**Project table of crystals that contain gallium with minimum direct gaps**

For this entry we calculated the minimum direct gaps of 13 crystals that contain gallium, using AM05 as implemented in VASP. We did not relax the structures again here. They come from an earlier relaxation with PBEsol. Unlike the other columns, the mean atomic mass is simply worked out from the formula.

```
crystal,structure,mean atomic mass (u),minimum direct gap (eV)
Ga3In2N5,R3m,50.88,0.245
GaInN2,P3m1,53.14,0.404
Ba2Ga2HgO6,R-3m,64.61,0.697
Ga2HgTe4,I-4,121.49,0.760
ScGa2In3N6,Cm,51.08,0.906
Al5Ga5C6N2,P3m1,32.42,1.065
Al3Ga2InN6,P3m1,34.94,1.068
Y3Al2GaIn2N8,Cm,45.76,1.450
ScGa2B3N6,Cm,25.07,2.775
ScAl3Ga2N6,Cm,29.12,3.243
Ga3PO7,R3m,32.01,3.505
La2AlGaO6,P4/mmm,47.05,3.569
K3GaF6,Fm-3m,30.10,6.047
```

The minimum direct gap ranges from 0.245 eV for Ga3In2N5 up to 6.047 eV for K3GaF6. There is a rough trend in the table: a larger minimum direct gap mostly comes with a lower mean atomic mass. An exception to watch for is Ga2HgTe4. Its minimum direct gap of 0.760 eV is above the 0.245 eV of Ga3In2N5, and still its mean atomic mass (121.49 u) is higher than that of Ga3In2N5 (50.88 u). A further exception comes from comparing La2AlGaO6 with Al5Ga5C6N2. For minimum direct gap, La2AlGaO6 reaches 3.569 eV and Al5Ga5C6N2 reaches 1.065 eV, so the minimum direct gap of La2AlGaO6 is larger. Even so, the mean atomic mass of La2AlGaO6 (47.05 u) is higher than that of Al5Ga5C6N2 (32.42 u). Split the table in two: the 5 crystals that contain indium average 0.815 eV in minimum direct gap, and the rest average 2.708 eV.

A calculation like this cannot show whether each crystal can be made, and a few of them are known only on paper.